For 11 crystals of space group R3m, the table reports the effective electron mass, effective hole mass, mean nearest-neighbour distance and minimum direct gap as calculated with PBEsol in Quantum ESPRESSO 7.5.

```
crystal      electron mass (mₑ)  hole mass (mₑ)  mean nearest-neighbour distance (Å)  minimum direct gap (eV)
Tl3BiSe3                   0.41             0.3                               2.8697                    0.621
ZnTe                       0.09             0.2                               2.6273                    1.259
Hf4NiPt3Ge4                1.09             0.4                               2.5830                    1.310
Al7Sb3As4                  0.11             0.3                               2.5094                    0.486
Al2GaIn4P7                 0.12             0.2                               2.4242                    0.823
Ga5As4P                    0.04             0.1                               2.4196                    0.617
Mg2Zn3Se2S3                0.17             0.4                               2.3769                    1.817
Si4Ge                      0.27             0.2                               2.3587                    1.219
HfSnO3                     0.38             0.9                               2.0638                    2.657
HfGeO3                     0.62             1.4                               1.9948                    3.607
YZnGaO4                    0.34             1.6                               1.9821                    2.487
```

Crystals with a larger effective hole mass tend to have a larger minimum direct gap as well, though not in every case. Compared with ZnTe, Tl3BiSe3 has a larger effective hole mass (0.3 mₑ against 0.2 mₑ) and still a minimum direct gap that is smaller (0.621 eV against 1.259 eV). The 3 crystals that contain oxygen have a mean minimum direct gap of 2.917 eV, the others a mean of 1.019 eV. No crystal here exceeds HfGeO3 in minimum direct gap (3.607 eV), and none falls below Al7Sb3As4 (0.486 eV).